# Crystals that contain iron, calculated net spin moments per atom

In the table below, 9 crystals that contain iron are listed together with their net spin moments per atom, which were calculated with WC using FLEUR MaX-R8.1. Relaxation of the crystal structures had been carried out with PBE in advance. Unlike the other columns, the mean atomic mass was not calculated but derived from the formula.

```
crystal                     mean atomic mass (u)  net moment per atom (μB)
Fe3Co5 (Pmm2)                              57.78                     2.085
Hf3TaFe8 (P3m1)                            96.93                     0.938
Fe2PdPt (Cmcm)                            103.30                     1.660
FeCo3Pt4 (P-4m2)                          126.62                     1.160
LaFeTe3 (cubic perovskite)                115.51                     0.545
Fe3Co (Fm-3m)                              56.62                     2.295
Fe4PdRu (Cmme)                             71.81                     1.873
Fe7Co4Pt3 (P4/mmm)                         86.56                     2.002
FeSn2 (I4/mcm)                             97.75                     0.000
```

The largest net spin moment per atom in the table is found for Fe3Co (2.295 μB), the smallest for FeSn2 (0.000 μB). For most entries, a higher mean atomic mass is accompanied by a smaller net spin moment per atom.

This does not hold for FeCo3Pt4 and FeSn2. The mean atomic mass of FeCo3Pt4 is higher (126.62 u against 97.75 u), but its net spin moment per atom is larger (1.160 μB against 0.000 μB). Hf3TaFe8 (mean atomic mass 96.93 u, net spin moment per atom 0.938 μB) and FeSn2 (mean atomic mass 97.75 u, net spin moment per atom 0.000 μB) agree closely in the first property but not in the second.